# Bismuth-doped crystals: substitution energy, distance to the site's neighbours and change in volume per atom

The table lists the substitution energy, distance to the site's neighbours and change in volume per atom of 9 bismuth-doped crystals, as calculated with PBEsol in VASP 6.6.1.

```
crystal   crystal structure                      defect  substitution energy (eV)  mean distance to neighbours (Å)  change in volume (%)
Hf3N4                 Fd-3m  Bi-doped, cell of 28 atoms                       6.0                             2.20                   2.0
Cd2SnO4                Pbam  Bi-doped, cell of 28 atoms                       2.4                             2.21                   2.3
Si3Sn2C5                R3m  Bi-doped, cell of 30 atoms                       3.7                             2.31                   3.9
Zn2SeS                  R3m  Bi-doped, cell of 32 atoms                       3.4                             2.61                   3.0
Si9Ge                   I-4  Bi-doped, cell of 40 atoms                       1.4                             2.65                   1.4
SnSeS                  Imma  Bi-doped, cell of 24 atoms                       1.0                             2.77                   1.4
Cd2SeS                 P3m1  Bi-doped, cell of 36 atoms                       2.6                             2.80                   1.4
ZnCd5Se6                 R3  Bi-doped, cell of 24 atoms                       1.9                             2.90                   2.2
Te2Se                    C2  Bi-doped, cell of 24 atoms                       0.3                             2.96                   2.3
```

Where the distance to the site's neighbours is larger, the substitution energy is usually lower. This does not hold for Bi-doped Zn2SeS and Bi-doped Cd2SnO4. The distance to the site's neighbours of Bi-doped Zn2SeS is larger, 2.61 Å against 2.21 Å, while its substitution energy is higher, 3.4 eV against 2.4 eV. Bi-doped Hf3N4 has the highest substitution energy of the table, 6.0 eV, and Bi-doped Te2Se the lowest, 0.3 eV.

The energies listed are for neutral defects. Atoms are taken as exchanged with the pure elements.